# Calculated product of resistivity and mean free path, transverse speed of sound and Drude plasma energy of crystals of two elements

This table covers 12 crystals of two elements. For each one it gives the product of resistivity and mean free path, transverse speed of sound and Drude plasma energy. We calculated these with PBE, using VASP.

```
crystal               resistivity × mean free path (×10⁻¹⁶ Ω m²)  transverse speed of sound (km/s)  Drude plasma energy (eV)
CaCd (CsCl type)                                          10.987                             2.051                      6.02
LuS (rock salt)                                            9.587                             2.208                      7.11
Al2Pt (antifluorite)                                       8.361                             2.221                      7.87
NiCu3 (Cu3Au type)                                         8.028                             2.391                      5.95
PtW3 (Cu3Au type)                                          6.283                             2.494                      7.08
FePd3 (Cu3Au type)                                        12.247                             2.524                      5.41
ScCu (CsCl type)                                           9.907                             2.778                      5.06
NbMo (CsCl type)                                           6.454                             2.943                      8.21
WMo2 (Fmmm)                                                7.219                             3.123                      7.72
MgSc (CsCl type)                                          10.045                             3.458                      4.27
TaC (rock salt)                                            7.073                             3.898                      8.16
NbP (WC type)                                             43.055                             4.202                      2.15
```

The Drude plasma energy does not tell us much about the transverse speed of sound in this table. There is no clear pattern. The transverse speed of sound is highest for NbP, at 4.202 km/s. It is lowest for CaCd, at 2.051 km/s. A similar Drude plasma energy does not mean a similar transverse speed of sound. Al2Pt and WMo2 have 7.87 eV and 7.72 eV for Drude plasma energy. For transverse speed of sound they have 2.221 km/s and 3.123 km/s.